**Computed values for crystals of space group R-3c that contain oxygen: volume per atom and density**

The following table contains the volume per atom and density of 13 crystals of space group R-3c that contain oxygen. None of the values are measured. They were obtained from calculations with PET-MAD-S 1.6 in UPET. The mean atomic mass needs no calculation, since it is determined by the formula of each crystal.

| crystal | volume per atom (Å³) | density (g/cm³) | mean atomic mass (u) |
|---|---|---|---|
| Al2O3 | 8.5 | 3.98 | 20 |
| AlGaO3 | 9.2 | 5.22 | 29 |
| ZnCO3 | 9.3 | 4.46 | 25 |
| Ga2O3 | 9.7 | 6.44 | 37 |
| LiBiO3 | 11.9 | 7.38 | 53 |
| TaAgO3 | 12.0 | 9.29 | 67 |
| In2O3 | 12.7 | 7.24 | 56 |
| Sr3W2O9 | 13.3 | 6.91 | 55 |
| Lu2O3 | 13.5 | 9.77 | 80 |
| Y2O3 | 14.6 | 5.14 | 45 |
| La2O3 | 17.5 | 6.17 | 65 |
| Zr3O | 18.0 | 6.67 | 72 |
| Rb6Br4O | 37.4 | 3.43 | 77 |

In general, the mean atomic mass is higher where the volume per atom is larger, with some exceptions. The comparison of Y2O3 with TaAgO3 runs against this pattern. Although Y2O3 has a larger volume per atom (14.6 Å³ versus 12.0 Å³), its mean atomic mass of 45 u is lower than that of TaAgO3 (67 u).